The table below lists the mean nearest-neighbour distance and density of 9 crystals that contain gallium, calculated with PET-MAD-S 1.6 in UPET. The mean atomic mass in the table is not a result of the calculations but follows directly from the formula.

| crystal | mean atomic mass (u) | mean nearest-neighbour distance (Å) | density (g/cm³) |
|---|---|---|---|
| GaIn4Bi5 (R3m) | 157.39 | 2.867 | 7.042 |
| Y3Ga2N5 (C2/m) | 47.62 | 2.103 | 6.030 |
| Sc3Al3Ga2P8 (Cmm2) | 37.69 | 2.414 | 2.775 |
| Sc2GaBN4 (P1) | 28.31 | 1.750 | 3.943 |
| GaIn3S4 (I422) | 67.80 | 2.694 | 4.604 |
| Y4GaN5 (R3m) | 49.54 | 2.172 | 4.859 |
| Al2GaIn2B3P8 (Pm) | 39.60 | 2.175 | 3.662 |
| Ti6GaPb (P-6m2) | 70.52 | 2.884 | 6.682 |
| Cs2LiGaH6 (P-3m1) | 34.85 | 2.074 | 3.551 |

The smallest mean nearest-neighbour distance is obtained for Sc2GaBN4 (1.750 Å) and the largest mean nearest-neighbour distance for Ti6GaPb (2.884 Å). A larger mean nearest-neighbour distance mostly goes together with a higher mean atomic mass in this table. An exception is found for Sc3Al3Ga2P8 and Y3Ga2N5: Sc3Al3Ga2P8 has the larger mean nearest-neighbour distance of the two (2.414 Å against 2.103 Å), yet its mean atomic mass is lower (37.69 u against 47.62 u). The mean atomic mass of GaIn4Bi5 (157.39 u) and that of Ti6GaPb (70.52 u) differ clearly, even though their mean nearest-neighbour distance is almost the same (2.867 Å and 2.884 Å).